Ionisation energy and minimum direct gap calculated for films that contain oxygen

Using GPAW, the ionisation energy and minimum direct gap were calculated at the PBEsol level for 11 films that contain oxygen, and the values are summarised in the following table. All calculations were carried out on structures relaxed beforehand with r2SCAN.

| crystal | crystal structure | film | ionisation energy (eV) | minimum direct gap (eV) |
|---|---|---|---|---|
| KAlMo2O8(10-10) | P-3m1 | 4.9 Å | 6.271 | 0.676 |
| BaGeO3(001) | P2_12_12_1 | 12.8 Å | 5.143 | 3.511 |
| ZnCdO2(11-20) | P3m1 | 8.4 Å | 5.708 | 0.718 |
| MgZnO2(11-20) | P3m1 | 4.9 Å | 5.681 | 2.187 |
| AgReO4(001) | I4_1/a | 8.7 Å | 7.130 | 1.961 |
| ZrSO(100) | P4/nmm | 9.0 Å | 5.908 | 1.540 |
| Ta2O5(010) | Cmmm | 13.0 Å | 5.662 | 1.722 |
| GeO2(001) | P4_12_12 | 7.2 Å | 7.715 | 2.354 |
| TiO2(010) | Pbca | 13.8 Å | 7.757 | 2.161 |
| MgSiO3(001) | C2/c | 7.4 Å | 5.848 | 3.219 |
| Ag2CO3(001) | P2_1/m | 14.8 Å | 6.242 | 0.809 |

We find no evident correlation between the minimum direct gap and the ionisation energy across these crystals. TiO2(010) shows the highest ionisation energy (7.757 eV) and BaGeO3(001) the lowest (5.143 eV). The minimum direct gap of MgZnO2(11-20) (2.187 eV) is close to that of TiO2(010) (2.161 eV), whereas their ionisation energies differ appreciably (5.681 eV and 7.757 eV).